Films that contain indium: mean nearest-neighbour distance and surface energy

The table lists the mean nearest-neighbour distance and surface energy of 10 films that contain indium, calculated with MACE-MPA-0 in MACE.

```
crystal,crystal structure,film,mean nearest-neighbour distance (Å),surface energy (J/m²)
InAlN2(110),I-42d,6.6 Å,1.91,1.667
In2O3(010),Pbcn,8.3 Å,2.13,1.279
AlIn2Cu3O6(010),C2/m,14.2 Å,1.91,0.983
Y2ScInN4(100),I-4m2,9.6 Å,2.27,0.904
AlInP2(11-20),R3m,6.1 Å,2.39,0.680
GaInP2(100),Pmn2_1,4.0 Å,2.37,0.538
Ga2In3As2P3(11-20),R3m,8.2 Å,2.49,0.503
InP(10-10),wurtzite,3.6 Å,2.52,0.445
In3SbAsP(11-20),P3m1,8.7 Å,2.63,0.395
InAs(001),rock salt,14.4 Å,2.82,0.289
```

Crystals with a higher surface energy mostly have a smaller mean nearest-neighbour distance. In2O3(010) and AlIn2Cu3O6(010) go against it. Although the surface energy of In2O3(010) (1.279 J/m²) is higher than that of AlIn2Cu3O6(010) (0.983 J/m²), its mean nearest-neighbour distance (2.13 Å) is larger than the 1.91 Å of AlIn2Cu3O6(010).